For 7 crystals of space group C2, I calculated the mean nearest-neighbour distance, density and formation energy with SevenNet-l3i5 in SevenNet. The results are in the table below.

```
crystal      mean nearest-neighbour distance (Å)  density (g/cm³)  formation energy (eV/atom)
LaYNb2O8                                  1.9879              5.5                       -3.09
Li2TaNbO6                                 2.0043              5.0                       -2.55
Na2TaNbO6                                 2.0645              4.9                       -2.50
K2TaNbO6                                  2.1258              4.5                       -2.49
MgSi2SnO7                                 1.7169              4.0                       -2.46
Zr2HfTiS4O4                               2.1199              4.5                       -2.14
TiSn3Se2S6                                2.5377              4.3                       -0.57
```

The highest density belongs to LaYNb2O8 (5.5 g/cm³), and the lowest density to MgSi2SnO7 (4.0 g/cm³). The density and the formation energy tend to move in opposite directions: crystals with a higher density mostly show a lower formation energy.

This does not hold for Zr2HfTiS4O4 and MgSi2SnO7. The density of Zr2HfTiS4O4 is higher, at 4.5 g/cm³ against 4.0 g/cm³, but its formation energy is higher, at -2.14 eV/atom against -2.46 eV/atom. Taking separately the 4 crystals that contain niobium, I find a mean density of 5.0 g/cm³, compared with 4.3 g/cm³ for the other crystals. Down the group, the density becomes smaller at each step, as the series Li2TaNbO6 5.0 g/cm³, Na2TaNbO6 4.9 g/cm³, K2TaNbO6 4.5 g/cm³ shows.